Each row is one of 8 point defects in crystals that contain magnesium, and the columns give its gap between filled and empty levels, change in volume per atom and maximum atomic spin moment as calculated with r2SCAN using the unnamed code.

| crystal | crystal structure | defect | gap between filled and empty levels (eV) | change in volume (%) | max. spin moment of an atom (μB) |
|---|---|---|---|---|---|
| MgS | P6_3mc | Cu-doped, cell of 32 atoms | 0.000 | -1.22 | 0.5 |
| MgGeO3 | R-3 | Au-doped, cell of 40 atoms | 0.000 | 2.68 | 0.5 |
| MgZn2O3 | Pmm2 | 6.25% Ag | 0.000 | 1.23 | 0.3 |
| MgZn5S6 | Cm | Cu-doped, cell of 36 atoms | 0.000 | -0.52 | 0.4 |
| MgSiO3 | Cmcm | 8.33% Bi | 0.366 | 5.16 | 0.2 |
| MgBe3O4 | I-42m | Ga-doped, cell of 64 atoms | 0.418 | 0.80 | 0.1 |
| Mg2PN3 | Cmc2_1 | 6.25% Sb | 0.938 | 2.82 | 0.2 |
| MgO2 | Pa-3 | 12.5% B | 1.310 | 12.26 | 0.1 |

Crystals with a larger gap between filled and empty levels mostly have a smaller maximum atomic spin moment. One pair that goes against it is Mg2PN3 with 6.25% Sb (gap between filled and empty levels 0.938 eV, maximum atomic spin moment 0.2 μB) and Ga-doped MgBe3O4 (gap between filled and empty levels 0.418 eV, maximum atomic spin moment 0.1 μB). Mg2PN3 with 6.25% Sb has the larger gap between filled and empty levels, yet its maximum atomic spin moment is larger.